This table holds formation energy and band gap of 16 crystals that contain potassium. None of it is measured. I calculated everything with PBEsol in VASP 6.6.1.

```
crystal,formation energy (eV/atom),band gap (eV)
ThK2F6 (P-62m),-3.63,6.62
K2CrO4 (Cmcm),-2.06,3.07
KLaHfTiO6 (F-43m),-3.21,2.36
KCaZrBiO6 (F-43m),-2.24,1.61
KNaNb2O6 (Pmma),-2.61,1.56
K4IrO4 (I4/m),-1.26,0.29
KV2O5 (Pmmn),-2.44,0.21
K3AuH4O4 (Imm2),-1.06,0.19
K2CuPCl6 (Fm-3m),-1.13,0.15
KBaInP2 (P-4m2),-0.27,0.00
KZnAs (half-Heusler),-0.01,0.00
K6I3N (Fm-3m),-0.77,0.00
KVSe2 (C2/c),-0.87,0.00
RbKAg8Te3Se3 (Pmm2),-0.27,0.00
KCuO (P6_3/mmc),-0.64,0.00
K2AgAs (P6_3/mmc),-0.25,0.00
```

KZnAs has the highest formation energy in the table, -0.01 eV/atom. ThK2F6 has the lowest, -3.63 eV/atom. Crystals with a higher formation energy mostly have a smaller band gap. One exception: K2CrO4 has a higher formation energy than KNaNb2O6, -2.06 eV/atom against -2.61 eV/atom, but its band gap is larger, 3.07 eV against 1.56 eV. 8 crystals contain oxygen. Their formation energy averages -1.94 eV/atom, against -0.90 eV/atom for the remaining ones. Measured band gaps are usually larger than those from PBEsol.